Each of the 15 crystals that contain magnesium below was calculated with PBEsol in SIESTA 5.4.2, and the table gives the resulting formation energy, volume per atom and density.

| crystal | structure | formation energy (eV/atom) | volume per atom (Å³) | density (g/cm³) |
|---|---|---|---|---|
| MgHg4Te4Se | I-4 | -0.295 | 32.5 | 7.241 |
| Mg6BiSbAs2 | Fmm2 | -0.377 | 27.1 | 3.836 |
| MgSiAs2 | Pna2_1 | -0.288 | 23.9 | 3.519 |
| MgGeP2 | Pna2_1 | -0.263 | 22.5 | 2.926 |
| MgZn2Se3 | P-3m1 | -0.728 | 19.0 | 5.716 |
| MgSiP2 | R-3m | -0.279 | 16.6 | 2.861 |
| MgCd3O4 | P-4m2 | -1.467 | 15.2 | 5.816 |
| Mg2MoC2F | P-6m2 | -0.634 | 12.3 | 4.223 |
| Mg2ZrTiO6 | P4/mmm | -2.687 | 12.3 | 3.832 |
| MgO | zinc blende | -2.662 | 12.3 | 2.728 |
| MgGeN2 | R3m | -0.576 | 12.2 | 4.236 |
| Mg2MoN2F | P-6m2 | -1.369 | 11.5 | 4.609 |
| MgSc2ZnAl2O8 | Imm2 | -3.141 | 10.7 | 3.991 |
| MgRuO3 | R-3 | -1.782 | 10.4 | 5.543 |
| MgZnGe2O6 | R3 | -1.942 | 10.0 | 5.479 |

Crystals with a higher formation energy mostly have a larger volume per atom as well, though not in every case. This does not hold for MgGeN2 against MgCd3O4. With -0.576 eV/atom its formation energy is higher than the -1.467 eV/atom of MgCd3O4, but its volume per atom is smaller: 12.2 Å³ compared with 15.2 Å³. Of the crystals in the table, MgGeP2 has the highest formation energy, -0.263 eV/atom, and MgSc2ZnAl2O8 the lowest, -3.141 eV/atom.